Below are the minimum direct gap and effective hole mass of 7 crystals of space group R3m. These were computed, not measured. We used MS2 as run in VASP. A prior relaxation with PBEsol supplied the crystal structures. Unlike the other columns, the mean atomic mass was not computed. It was derived from the formula.

```
crystal     minimum direct gap (eV)  hole mass (mₑ)  mean atomic mass (u)
B5As2P3                         3.1            0.29                 29.68
LiGaTeS                         1.9            0.33                 59.08
TiSiC2                          1.6            1.45                 24.99
Ga3InP4                         1.5            0.28                 55.99
Y2Sc2GaN5                       1.5            0.60                 40.75
AlIn3SbP3                       0.6            0.20                 73.27
GePb4Te4Se                      0.5            0.17                149.08
```

Effective hole mass and mean atomic mass tended to move in opposite directions. A larger effective hole mass usually came with a lower mean atomic mass. The tendency failed for LiGaTeS and B5As2P3. LiGaTeS had a larger effective hole mass (0.33 mₑ against 0.29 mₑ). But its mean atomic mass of 59.08 u was higher than the 29.68 u of B5As2P3.

Among the crystals that contain phosphorus, 3 in all, the effective hole mass averaged 0.26 mₑ. The remaining crystals averaged 0.64 mₑ. Of all the crystals, TiSiC2 reached the largest effective hole mass: 1.45 mₑ. GePb4Te4Se had the smallest effective hole mass: 0.17 mₑ.